For 14 crystals of space group R-3m, mean nearest-neighbour distance and density were calculated with OFR2 in VASP, and the table gives the results.

| crystal | mean nearest-neighbour distance (Å) | density (g/cm³) |
|---|---|---|
| Pd5Pt3 | 2.75 | 15.70 |
| Au3Pt2 | 2.83 | 20.05 |
| BSb | 2.01 | 5.97 |
| MgCN2 | 1.47 | 2.49 |
| BAs | 1.91 | 5.12 |
| CdCN2 | 1.52 | 4.81 |
| TaNb | 2.82 | 12.47 |
| Nb2Cr3Mo | 2.61 | 8.44 |
| MgSn2As2 | 2.77 | 5.83 |
| InCd2N | 2.53 | 7.93 |
| Mg2InN | 2.39 | 4.44 |
| SrCN2 | 1.59 | 3.13 |
| HfZn3Ga3 | 2.73 | 7.99 |
| Ta5Nb | 2.82 | 15.08 |

- Au3Pt2 has the highest density in the table, 20.05 g/cm³. The lowest belongs to MgCN2, with 2.49 g/cm³.
- As a rule, though not in every case, the crystals with a higher density also have a larger mean nearest-neighbour distance.
- The tendency fails for Nb2Cr3Mo and MgSn2As2: density 8.44 g/cm³ against 5.83 g/cm³, mean nearest-neighbour distance 2.61 Å against 2.77 Å. The crystal with the higher density, Nb2Cr3Mo, has the smaller mean nearest-neighbour distance.
- Pd5Pt3 and TaNb are also an exception: Pd5Pt3 has the higher density (15.70 g/cm³ against 12.47 g/cm³), yet its mean nearest-neighbour distance is smaller (2.75 Å against 2.82 Å).
- The density averages 3.48 g/cm³ among the 3 crystals that contain carbon and 9.91 g/cm³ among the rest.